Bulk modulus, Young's modulus and mean nearest-neighbour distance calculated for crystals of space group I4/mmm

For 11 crystals of space group I4/mmm, the bulk modulus, Young's modulus and mean nearest-neighbour distance were calculated with MACE-MPA-0, using MACE. The results are given in the table below.

| crystal | bulk modulus (GPa) | Young's modulus (GPa) | mean nearest-neighbour distance (Å) |
|---|---|---|---|
| CsLaBi | 17.6 | 25.0 | 3.6177 |
| K2Na2HCl3 | 17.4 | 25.8 | 2.7986 |
| Sr4As2O | 48.2 | 72.0 | 2.7484 |
| AgW4 | 221.7 | 213.4 | 2.7079 |
| Fe2Pd | 143.6 | 135.7 | 2.6143 |
| Ta2NbCo12W | 238.7 | 318.1 | 2.5532 |
| VCo3 | 221.2 | 273.9 | 2.4881 |
| Ba3Bi2O6 | 67.4 | 88.4 | 2.3505 |
| Ba4ZrTiSn2O12 | 140.6 | 208.9 | 2.2295 |
| Ti4TaC5 | 291.3 | 516.1 | 2.1572 |
| Ti4NbN5 | 256.4 | 368.9 | 2.0882 |

At the upper end of the mean nearest-neighbour distance values is CsLaBi, with 3.6177 Å. At the lower end is Ti4NbN5, with 2.0882 Å. In most cases, a higher Young's modulus goes together with a smaller mean nearest-neighbour distance. Compare AgW4 and Ba3Bi2O6: the Young's modulus is higher for AgW4 (213.4 GPa as opposed to 88.4 GPa), yet the mean nearest-neighbour distance of AgW4 is larger, at 2.7079 Å against 2.3505 Å.